Calculated volume per atom and density for crystals of two elements

Calculated volume per atom and density for 11 crystals of two elements. Method LDA, program ABINIT. The mean atomic mass column comes from the formula, not from the calculations.

| crystal | volume per atom (Å³) | density (g/cm³) | mean atomic mass (u) |
|---|---|---|---|
| CaF2 (CdI2 type) | 14.5 | 2.98 | 26.0 |
| TiB2 (P6/mmm) | 8.2 | 4.68 | 23.2 |
| TaN (WC type) | 10.4 | 15.62 | 97.5 |
| TbO2 (fluorite) | 12.2 | 8.69 | 63.6 |
| AlN (wurtzite) | 10.2 | 3.35 | 20.5 |
| GaAs (wurtzite) | 21.9 | 5.47 | 72.3 |
| ZrC (NiAs type) | 12.5 | 6.86 | 51.6 |
| ZnSe (zinc blende) | 21.6 | 5.56 | 72.2 |
| PtTe2 (CdI2 type) | 23.9 | 10.44 | 150.1 |
| Al2Cu (I4/mcm) | 14.0 | 4.65 | 39.2 |
| Pt2Mo (Immm) | 14.6 | 18.38 | 162.0 |

Pt2Mo has the highest density in the table, 18.38 g/cm³. CaF2 has the lowest, 2.98 g/cm³. In most rows a higher mean atomic mass goes with a higher density.

GaAs and TbO2 go against the trend. Mean atomic mass: 72.3 u and 63.6 u. Density: 5.47 g/cm³ and 8.69 g/cm³, so the density of GaAs is lower. The volume per atom of GaAs is 21.9 Å³, that of TbO2 is 12.2 Å³. This is why GaAs ends up less dense than TbO2 despite its heavier atoms.